### A table of volume per atom, band gap and density for crystals that contain titanium

Using VASP with rSCAN, we obtained the volume per atom, band gap and density of 8 crystals that contain titanium, listed below. The mean atomic mass comes from the formula alone and needs no calculation.

\begin{tabular}{lrrrrr}
\hline
crystal & structure & volume per atom (Å³) & band gap (eV) & mean atomic mass (u) & density (g/cm³) \\
\hline
HfTiO4 & I-4m2 & 12.604 & 2.7 & 48.4 & 6.38 \\
TiTa & P-3m1 & 17.820 & 0.0 & 114.4 & 10.66 \\
Ba2ZrTiO6 & P4mm & 13.907 & 2.8 & 51.0 & 6.09 \\
ZrTi2VSi8 & Pmm2 & 14.491 & 0.0 & 38.5 & 4.42 \\
Ti4PdPt3Si2Sn2 & Cmm2 & 18.221 & 0.9 & 98.1 & 8.94 \\
ZrTiPb2O6 & I4mm & 13.453 & 2.5 & 64.9 & 8.02 \\
TiNiSb & half-Heusler & 17.177 & 0.0 & 76.1 & 7.36 \\
TiSiC2 & P-4m2 & 11.707 & 0.8 & 25.0 & 3.55 \\
\hline
\end{tabular}

The volume per atom is largest for Ti4PdPt3Si2Sn2 (18.221 Å³) and smallest for TiSiC2 (11.707 Å³). The volume per atom and the mean atomic mass broadly rise together: where the volume per atom is larger, the mean atomic mass is mostly higher. The trend does not hold for ZrTi2VSi8 and ZrTiPb2O6. Although ZrTi2VSi8 has the larger volume per atom (14.491 Å³ versus 13.453 Å³), its mean atomic mass of 38.5 u is lower than the 64.9 u of ZrTiPb2O6. The 3 crystals that contain oxygen have a mean volume per atom of 13.321 Å³, compared with 15.883 Å³ for the rest.